I calculated the densities of states near the Fermi level of 13 crystals that contain molybdenum with optB88-vdW, using VASP 6.6.1, and the table lists the results. Before these calculations I relaxed the crystal structures with a different method, PBE. I did not calculate the mean atomic mass: it follows from the formula alone. Calculations of this kind do not show whether all of these crystals can be made, and some of them exist only on paper.

```
crystal           mean atomic mass (u)  DOS within 0.2 eV of the Fermi level (states/eV per atom)
Ta2Co3Mo3 (Amm2)                 103.3                                                        1.3
NbCo3Ir3Mo (Pm)                  117.8                                                        0.8
TaCo3Ir3Mo (Pm)                  128.8                                                        0.8
TiCo3Ir3Mo (Pm)                  112.2                                                        0.7
NbMo (Cmmm)                       94.4                                                        0.6
Mo2AsP (Pmc2_1)                   74.4                                                        0.6
VMoC (P3m1)                       53.0                                                        0.5
Ta2MoC3 (I4/mmm)                  82.3                                                        0.4
WMoN2 (P6_3/mmc)                  77.0                                                        0.4
NbMo2CN2 (P3m1)                   54.1                                                        0.3
TaMo2Si6 (C222)                   60.2                                                        0.3
Ta2NbMoC4 (Cm)                    74.8                                                        0.3
MoSiGe (Cmmm)                     65.6                                                        0.1
```

A higher mean atomic mass mostly goes with a higher density of states near the Fermi level in this table. The tendency does not hold for Ta2NbMoC4 and VMoC: with 74.8 u the mean atomic mass of Ta2NbMoC4 is higher than the 53.0 u of VMoC, while the density of states near the Fermi level of Ta2NbMoC4, 0.3 states/eV per atom, is lower than that of VMoC, 0.5 states/eV per atom. A mean density of states near the Fermi level of 0.9 states/eV per atom for the 4 crystals that contain cobalt stands against a mean of 0.4 states/eV per atom for all others.